Density of states near the Fermi level and net spin moment per atom of selected crystals that contain iron

The table lists the density of states near the Fermi level and net spin moment per atom of 9 crystals that contain iron, calculated at the WC level with FLEUR. The crystal structures entering these calculations had been optimized with PBEsol.

| crystal | DOS within 0.2 eV of the Fermi level (states/eV per atom) | net moment per atom (μB) |
|---|---|---|
| Fe2CoNi2Pt3 (Cmmm) | 0.7 | 1.3 |
| ScFe2 (cubic Laves) | 0.7 | 0.8 |
| FeNi2 (I4/mmm) | 0.8 | 1.2 |
| FeCoNiPt (P2/m) | 0.9 | 1.4 |
| Fe3CoNiPt (P4mm) | 1.0 | 1.8 |
| FeCo2Ni4Au (Pmm2) | 1.0 | 1.0 |
| Fe3CoPt2 (P3m1) | 1.1 | 1.7 |
| Fe5Ni2 (C2/m) | 1.2 | 1.8 |
| MnFeNiPt (P4mm) | 1.3 | 1.9 |

A higher density of states near the Fermi level is, for the most part, accompanied by a larger net spin moment per atom. One departure from the trend concerns FeCo2Ni4Au and Fe2CoNi2Pt3: the density of states near the Fermi level of FeCo2Ni4Au is higher (1.0 states/eV per atom versus 0.7 states/eV per atom), yet its net spin moment per atom (1.0 μB) is smaller than that of Fe2CoNi2Pt3 (1.3 μB). The net spin moment per atom ranges from 0.8 μB for ScFe2 to 1.9 μB for MnFeNiPt.